**Bulk modulus, minimum direct gap and shear modulus: calculated values for crystals of space group Amm2**

For 12 crystals of space group Amm2, the bulk modulus, minimum direct gap and shear modulus were calculated with r2SCAN in the unnamed code. The results are listed in the table below.

| crystal | bulk modulus (GPa) | minimum direct gap (eV) | shear modulus (GPa) |
|---|---|---|---|
| Ba2HfTiO6 | 143.44 | 3.6 | 95.00 |
| MgZnSi4O10 | 196.35 | 5.3 | 91.30 |
| Ba2TiSnO6 | 137.07 | 3.3 | 90.94 |
| Ba2ZrTiO6 | 138.47 | 3.6 | 88.83 |
| MgZnGe4O10 | 193.29 | 2.9 | 76.37 |
| Sr2ZrTiO6 | 142.99 | 3.6 | 71.97 |
| MgZnSn4O10 | 156.35 | 2.2 | 61.99 |
| WMoO6 | 129.80 | 1.9 | 59.78 |
| MgZr4ZnO10 | 157.46 | 4.9 | 57.29 |
| Al4As3P | 79.38 | 1.8 | 46.62 |
| Mg2ZnCdO4 | 114.94 | 2.1 | 29.31 |
| MgZn2CdO4 | 117.67 | 1.2 | 28.59 |

In most of the table, where the bulk modulus is higher, the minimum direct gap is larger as well. The tendency does not hold for MgZnGe4O10 and Ba2HfTiO6. The bulk modulus of MgZnGe4O10, 193.29 GPa, is higher than that of Ba2HfTiO6, 143.44 GPa, but its minimum direct gap, 2.9 eV, is smaller than the 3.6 eV of Ba2HfTiO6. Of the crystals listed, MgZnSi4O10 has the largest minimum direct gap, 5.3 eV, and MgZn2CdO4 has the smallest, 1.2 eV. In the series MgZnSi4O10 5.3 eV, MgZnGe4O10 2.9 eV, MgZnSn4O10 2.2 eV, one element is replaced at each step by the next element down its group, and the minimum direct gap decreases every time.